**Results for crystals that contain aluminium: shear modulus, minimum optical phonon frequency and density**

Below are the shear modulus, minimum optical phonon frequency and density of 8 crystals that contain aluminium. All values come from calculations with PBE in CP2K 2026.2.

\begin{tabular}{lrrrr}
\hline
crystal & structure & shear modulus (GPa) & min. optical phonon at Γ (cm⁻¹) & density (g/cm³) \\
\hline
Al2GaSbP2 & P3m1 & 38.22 & 60 & 3.553 \\
Hf2AlGa & Cmmm & 58.62 & -91 & 10.090 \\
AlCuIr & Pmmm & 58.09 & 86 & 9.423 \\
Al4P3N & P-43m & 57.70 & 158 & 2.511 \\
Al2PN & R-3m & 44.36 & 176 & 3.402 \\
AlGaN2O8 & C2 & 34.73 & 126 & 3.156 \\
Al2CuRh & P2/m & 57.13 & 117 & 6.540 \\
Al2CuIr & P4/mmm & 72.43 & 99 & 9.487 \\
\hline
\end{tabular}

With 10.090 g/cm³, the density of Hf2AlGa is the highest in the table. The density of Al4P3N, 2.511 g/cm³, is the lowest. As a tendency, a higher minimum optical phonon frequency goes with a lower density. A few crystals may depart from it. Compare Al2CuIr with Al2GaSbP2: the minimum optical phonon frequency is higher for Al2CuIr (99 cm⁻¹) than for Al2GaSbP2 (60 cm⁻¹), while the density of Al2CuIr (9.487 g/cm³) is higher than that of Al2GaSbP2 (3.553 g/cm³). This is an exception to the tendency. Averaged over the 3 crystals that contain nitrogen, the density comes to 3.023 g/cm³, compared with 7.819 g/cm³ for the rest.

In the table of phonon frequencies, a negative value marks an imaginary frequency. Such a frequency shows that the structure is not stable in this form.